## Band gaps of crystals that contain oxygen

We calculated the band gaps of 8 crystals that contain oxygen with BLYP, using Quantum ESPRESSO, and collected the results in the table. Before these calculations, the structures had been relaxed with a different method, r2SCAN. The mean atomic mass is not a calculated result. It follows directly from the formula.

| crystal | mean atomic mass (u) | band gap (eV) |
|---|---|---|
| K2Na2Cl2O (I4/mmm) | 30 | 1.3 |
| ReMoO6 (P4/mmm) | 47 | 0.0 |
| ZrWO5 (Pm) | 51 | 0.8 |
| AlInCu2O4 (P2/m) | 42 | 1.2 |
| HfSiO4 (I4_1/amd) | 45 | 5.6 |
| HfO2 (P2_1/c) | 70 | 4.2 |
| ZrHfTiGeO8 (I-4) | 43 | 3.3 |
| K2Na2IClO (I4mm) | 43 | 1.5 |

Sorting by mean atomic mass does not sort the crystals by band gap in any clear way, so the two seem unrelated in this table. The band gap ranges from 0.0 eV for ReMoO6 up to 5.6 eV for HfSiO4. Averaged over the 3 crystals that contain hafnium, the band gap is 4.4 eV. The remaining crystals average 1.0 eV.